This section turns to 13 crystals of space group R3, whose densities of states near the Fermi level were computed with PBEsol as implemented in VASP and are listed in the table that follows. The geometries were not relaxed anew here, but taken from an earlier relaxation with PBE. Whereas the other quantities were calculated, the mean atomic mass is obtained directly from the formula of each crystal.

| crystal | mean atomic mass (u) | DOS within 0.2 eV of the Fermi level (states/eV per atom) |
|---|---|---|
| VAl2BiO6 | 41.0 | 0.546 |
| Mn3CoSi4 | 42.0 | 0.696 |
| Ni4Si3Ge | 49.0 | 0.357 |
| Co3NiSi3Ge | 49.0 | 0.406 |
| Sc2RuBiO6 | 49.6 | 0.482 |
| Co3PdSi3Ge | 55.0 | 0.442 |
| TiRu2BiO6 | 55.5 | 0.520 |
| TaV2MoS6 | 57.1 | 0.628 |
| ScTiBi2O6 | 60.7 | 0.239 |
| Co3PtSi3Ge | 66.1 | 0.458 |
| FeRuBi2O6 | 67.1 | 0.703 |
| Ge7Sn | 78.4 | 0.256 |
| Ta3ZnMo3Ge | 121.1 | 0.788 |

Of all the crystals listed, Ta3ZnMo3Ge shows the highest density of states near the Fermi level (0.788 states/eV per atom), while the lowest density of states near the Fermi level belongs to ScTiBi2O6 (0.239 states/eV per atom). In this table, the mean atomic mass and the density of states near the Fermi level do not appear to be related in any clear way. A steady rise in the density of states near the Fermi level is found along Co3NiSi3Ge 0.406 states/eV per atom, Co3PdSi3Ge 0.442 states/eV per atom, Co3PtSi3Ge 0.458 states/eV per atom, where one element is exchanged for the next one down its group.

It should be kept in mind that such calculations do not establish whether every one of these crystals can be synthesised, and some are known only as hypothetical structures.